### Results for crystals that contain carbon: volume per atom, formation energy and effective electron mass

Calculations with r2SCAN+rVV10 in VASP gave the volume per atom, formation energy and effective electron mass of the 10 crystals that contain carbon listed here.

```json
[
  {"crystal": "TaBC2 (P6_3mc)", "volume per atom (Å³)": 10.577, "formation energy (eV/atom)": 0.45, "electron mass (mₑ)": 0.123},
  {"crystal": "ZrSiC2 (P6_3mc)", "volume per atom (Å³)": 13.261, "formation energy (eV/atom)": -0.10, "electron mass (mₑ)": 0.490},
  {"crystal": "SiPbC2 (P-4m2)", "volume per atom (Å³)": 13.896, "formation energy (eV/atom)": 0.68, "electron mass (mₑ)": 0.283},
  {"crystal": "Ga2CS (R3m)", "volume per atom (Å³)": 15.908, "formation energy (eV/atom)": -0.19, "electron mass (mₑ)": 0.329},
  {"crystal": "TaBiC2 (R3m)", "volume per atom (Å³)": 19.181, "formation energy (eV/atom)": 0.62, "electron mass (mₑ)": 0.533},
  {"crystal": "NbBiC2 (R3m)", "volume per atom (Å³)": 19.290, "formation energy (eV/atom)": 0.71, "electron mass (mₑ)": 0.406},
  {"crystal": "Rb2PtC2 (P-3m1)", "volume per atom (Å³)": 25.746, "formation energy (eV/atom)": -0.17, "electron mass (mₑ)": 0.289},
  {"crystal": "SiPbTeC (R3m)", "volume per atom (Å³)": 26.639, "formation energy (eV/atom)": 0.58, "electron mass (mₑ)": 0.277},
  {"crystal": "Cs2PtC2 (P-3m1)", "volume per atom (Å³)": 28.627, "formation energy (eV/atom)": -0.20, "electron mass (mₑ)": 0.321},
  {"crystal": "Se2C (Pa-3)", "volume per atom (Å³)": 29.458, "formation energy (eV/atom)": 0.68, "electron mass (mₑ)": 1.753}
]
```

No clear relation between formation energy and effective electron mass was seen in this table.